## Calculated change in volume per atom, substitution energy and distance to the site's neighbours of magnesium-doped crystals that contain oxygen

The 9 magnesium-doped crystals that contain oxygen in the table below are compared by their change in volume per atom, substitution energy and distance to the site's neighbours, which were computed with UPET at the PET-OMAD-S level.

\begin{tabular}{lrrrrr}
\hline
crystal & crystal structure & defect & change in volume (\%) & substitution energy (eV) & mean distance to neighbours (Å) \\
\hline
BiVO4 & I4\_1/a & Mg-doped, cell of 24 atoms & -5.0 & -1.1 & 2.338 \\
NaCuO2 & C2/m & Mg-doped, cell of 48 atoms & -2.0 & -2.2 & 2.166 \\
NaIO4 & I4\_1/a & Mg-doped, cell of 24 atoms & -8.8 & -1.7 & 2.316 \\
LiInO & Cmmm & Mg-doped, −0.8\% biaxial strain in the (110) plane, cell of 24 atoms & 0.1 & -1.2 & 1.924 \\
Ba2TiNbO6 & P4/mmm & Mg-doped, cell of 40 atoms & 0.9 & 0.8 & 2.128 \\
LiGeBO4 & I-4 & Mg-doped, −1.2\% biaxial strain in the (001) plane, cell of 56 atoms & 0.6 & -0.3 & 1.982 \\
NaLiTa2O6 & R3 & Mg-doped, cell of 40 atoms & -1.5 & -0.7 & 2.157 \\
ZnO & rock salt & Mg-doped, cell of 32 atoms & -0.2 & -2.9 & 2.117 \\
RuBiO3 & R3c & Mg-doped, cell of 30 atoms & -1.4 & -2.6 & 2.192 \\
\hline
\end{tabular}

Of all the crystals in the table, Mg-doped Ba2TiNbO6 has the largest change in volume per atom at 0.9 %, while Mg-doped NaIO4 has the smallest change in volume per atom at -8.8 %. In most cases, the crystals with a larger change in volume per atom are the ones whose distance to the site's neighbours is smaller, so the two properties tend to change in opposite directions. An example that breaks the trend is Mg-doped Ba2TiNbO6, whose change in volume per atom of 0.9 % is larger than the 0.1 % of Mg-doped LiInO, but whose distance to the site's neighbours of 2.128 Å is larger than the 1.924 Å of Mg-doped LiInO. All defects considered here are neutral, and their energies refer to atoms exchanged with the pure elements.